### Table of calculated volume per atom and formation energy for crystals that contain sulfur

Calculations with GPAW 26.7.0 at the PBE+D3(BJ) level yielded the volume per atom and formation energy reported below for 9 crystals that contain sulfur. The mean atomic mass is not a calculated result but follows directly from the chemical formula.

```
crystal,structure,mean atomic mass (u),volume per atom (Å³),formation energy (eV/atom)
WMo3S8,P-6m2,61,17.29,-1.005
NbS2,CdI2 type,52,18.22,-1.164
TiWSeS3,P3m1,68,18.36,-1.017
ReW2SnS8,P3m1,77,18.48,-0.572
NbPtS4,P2/m,69,18.77,-0.653
ZrW3Se4S4,P3m1,91,19.48,-0.843
Nb2Sn2Se5S3,P3m1,76,21.60,-0.531
LiGaSeS,P-6m2,47,22.46,-0.458
TiSn3Se5S3,Pm,75,23.38,-0.595
```

In general, a higher formation energy goes along with a larger volume per atom in this set. This trend does not hold for every pair, however. Of ReW2SnS8 and ZrW3Se4S4, ReW2SnS8 has the higher formation energy (-0.572 eV/atom against -0.843 eV/atom), yet its volume per atom (18.48 Å³) is smaller than that of ZrW3Se4S4 (19.48 Å³). Another case of this kind is Nb2Sn2Se5S3, whose formation energy of -0.531 eV/atom exceeds the -0.595 eV/atom of TiSn3Se5S3, yet whose volume per atom of 21.60 Å³ is smaller than the corresponding 23.38 Å³. Of all entries, TiSn3Se5S3 shows the largest volume per atom, 23.38 Å³, and WMo3S8 the smallest, 17.29 Å³.